Results: lattice parameter a and density of crystals of space group P-43m that contain tin

The values of lattice parameter a and density shown here for 11 crystals of space group P-43m that contain tin come from PET-MAD-S 1.6 calculations carried out in UPET. Unlike the other columns, the mean atomic mass comes straight from the formula rather than from the calculations.

<table>
<tr><th>crystal</th><th>a (Å)</th><th>mean atomic mass (u)</th><th>density (g/cm³)</th></tr>
<tr><td>Si3Ge4Sn</td><td>5.695</td><td>61.7</td><td>4.44</td></tr>
<tr><td>Cu4SnAs4</td><td>5.690</td><td>74.7</td><td>6.06</td></tr>
<tr><td>Cu4SnN4</td><td>4.722</td><td>47.7</td><td>6.76</td></tr>
<tr><td>Ge4Sn3C</td><td>5.739</td><td>82.3</td><td>5.79</td></tr>
<tr><td>SiGe4Sn3</td><td>5.989</td><td>84.3</td><td>5.22</td></tr>
<tr><td>Sn3C5</td><td>4.689</td><td>52.0</td><td>6.70</td></tr>
<tr><td>Rb4SnS4</td><td>6.743</td><td>65.4</td><td>3.19</td></tr>
<tr><td>Sn7C</td><td>6.179</td><td>105.4</td><td>5.93</td></tr>
<tr><td>Ge3Sn5</td><td>6.261</td><td>101.4</td><td>5.49</td></tr>
<tr><td>Ge5Sn3</td><td>6.037</td><td>89.9</td><td>5.43</td></tr>
<tr><td>Si3Sn5</td><td>6.163</td><td>84.7</td><td>4.81</td></tr>
</table>

The lattice parameter a is largest for Rb4SnS4 and smallest for Sn3C5, at 6.743 Å and 4.689 Å respectively. On the whole, crystals with a higher mean atomic mass also have a larger lattice parameter a, though the trend is not strict. One exception is Ge5Sn3 against Rb4SnS4: Ge5Sn3 has the higher mean atomic mass (89.9 u against 65.4 u), yet its lattice parameter a is smaller, at 6.037 Å compared with 6.743 Å.